The table below lists the ionisation energy and band gap of 10 single layers that contain sulfur, all of which I calculated with HSE06 in Quantum ESPRESSO. The crystal structures used here had already been relaxed with PBEsol.

```json
[
  {"crystal": "BePS3", "ionisation energy (eV)": 6.7, "band gap (eV)": 3.1},
  {"crystal": "Cs2S", "ionisation energy (eV)": 2.7, "band gap (eV)": 1.9},
  {"crystal": "WMoS2O2", "ionisation energy (eV)": 6.1, "band gap (eV)": 1.9},
  {"crystal": "ZrHf2S6", "ionisation energy (eV)": 6.9, "band gap (eV)": 1.8},
  {"crystal": "ZrHf4TiS12", "ionisation energy (eV)": 6.8, "band gap (eV)": 1.5},
  {"crystal": "CrCoS2Br2", "ionisation energy (eV)": 6.6, "band gap (eV)": 1.4},
  {"crystal": "Hf2TiS6", "ionisation energy (eV)": 6.6, "band gap (eV)": 1.3},
  {"crystal": "MoS3", "ionisation energy (eV)": 6.6, "band gap (eV)": 1.0},
  {"crystal": "NbRhS4", "ionisation energy (eV)": 6.4, "band gap (eV)": 0.9},
  {"crystal": "TaRhS4", "ionisation energy (eV)": 6.3, "band gap (eV)": 0.9}
]
```

The ionisation energy ranges from 2.7 eV for Cs2S to 6.9 eV for ZrHf2S6. For these crystals, knowing the ionisation energy does not tell me much about the band gap.